The density and band gap shown for these 10 crystals that contain sulfur come from PBE+D3(BJ) calculations run in the unnamed code. The column of mean atomic mass is taken from the formula of each crystal.

| crystal | density (g/cm³) | band gap (eV) | mean atomic mass (u) |
|---|---|---|---|
| Bi6Sb2Te10SeS (P1) | 7.4 | 0.2 | 144 |
| ReW3Se6S2 (P3m1) | 9.3 | 0.0 | 106 |
| Sb4Te3SeS2 (P1) | 5.9 | 0.3 | 101 |
| In4Se3S (Pm) | 5.3 | 0.4 | 91 |
| ReW3Se2S6 (P3m1) | 8.4 | 0.0 | 91 |
| Sn2TeS3 (Pm) | 5.2 | 0.0 | 77 |
| Nb2WMoS8 (Pmm2) | 5.5 | 0.0 | 60 |
| Zr2SeS3 (Cm) | 4.4 | 0.5 | 60 |
| NbInS4 (I-4) | 3.6 | 0.9 | 56 |
| SiGeS4 (Pccm) | 2.6 | 2.0 | 38 |

The 3 crystals that contain tungsten have a mean band gap of 0.0 eV. The others average 0.6 eV. A larger band gap mostly goes with a lower density. Sb4Te3SeS2 has a larger band gap than Sn2TeS3 (0.3 eV against 0.0 eV). Its density, at 5.9 g/cm³, is nevertheless higher than the 5.2 g/cm³ of Sn2TeS3.